**Single layers: density of states near the Fermi level and work function**

VASP 6.6.1 calculations at the PBE level provide the density of states near the Fermi level and work function listed here for 18 single layers. All calculations start from structures relaxed with PBEsol.

| crystal | DOS within 0.2 eV of the Fermi level (states/eV per atom) | work function (eV) |
|---|---|---|
| ZrSnSe4 | 0.195 | 5.8 |
| Nb2SnS6 | 0.210 | 5.5 |
| TiMo2Se6 | 0.292 | 5.1 |
| ReMoTe4 | 0.359 | 4.4 |
| Re3Se2S4 | 0.367 | 4.2 |
| TaWS4 | 0.412 | 5.8 |
| CrNiS2Br2 | 0.426 | 5.6 |
| ReSeS | 0.540 | 4.2 |
| CrTe2 | 0.580 | 5.0 |
| GeSnTe4 | 0.581 | 4.9 |
| MoSnSe4 | 0.587 | 5.1 |
| Nb3Se4S2 | 0.604 | 5.0 |
| TaWTe4 | 0.662 | 4.9 |
| NbMoTe4 | 0.721 | 5.0 |
| ZnPd5Br2 | 0.823 | 5.0 |
| FeBr2 | 0.845 | 5.1 |
| NbSe2 | 0.866 | 5.5 |
| NbTeSe | 0.956 | 5.0 |

Of all entries, NbTeSe has the highest density of states near the Fermi level, at 0.956 states/eV per atom, and ZrSnSe4 the lowest, at 0.195 states/eV per atom. Across the table, knowing the work function of a crystal says little about its density of states near the Fermi level. Of the crystals in the table, 4 contain tin. Their mean density of states near the Fermi level is 0.393 states/eV per atom, while the remaining ones average 0.604 states/eV per atom.